The table below lists outward shift of the neighbours and maximum shift of a host atom for 10 point defects in crystals that contain tin, all calculated with MACE-MPA-0 in MACE 0.3.16.

```
crystal        crystal structure                                                                       defect  mean outward shift of neighbours (Å)  max. shift of a host atom (Å)
Si3SnPbC3                      –                      Si-on-C antisite (site 2 of 3), sheet, cell of 32 atoms                                   0.3                            0.4
Si5SnC6                     P3m1                             Si-on-C antisite (site 5 of 6), cell of 48 atoms                                   0.3                            0.3
SiSn                        Imm2                                          Sn-on-Si antisite, cell of 32 atoms                                   0.2                            0.2
Ge7Sn                       Pmm2                            Sn-on-Ge antisite (site 1 of 7), cell of 32 atoms                                   0.1                            0.1
Cu2HgSnSe4                 I-42m                                          Se-on-Sn antisite, cell of 32 atoms                                   0.0                            0.2
Hf4Si2GeSnO16              P-4m2                            Si-on-Hf antisite (site 3 of 3), cell of 24 atoms                                   0.0                            0.3
Sn4Te2SeS                   P2/m  S-on-Se antisite, −1.5% biaxial strain in the (001) plane, cell of 32 atoms                                  -0.1                            0.1
NaSnP                     P6_3mc                                          Sn-on-Na antisite, cell of 24 atoms                                  -0.1                            0.1
RbKSn2O3                    R-3m          O vacancy, +1% biaxial strain in the (0001) plane, cell of 27 atoms                                  -0.2                            0.2
SiGe6Sn                     P3m1                                                 Sn vacancy, cell of 31 atoms                                  -0.4                            0.5
```

For these crystals, knowing the outward shift of the neighbours tells you little about the maximum shift of a host atom.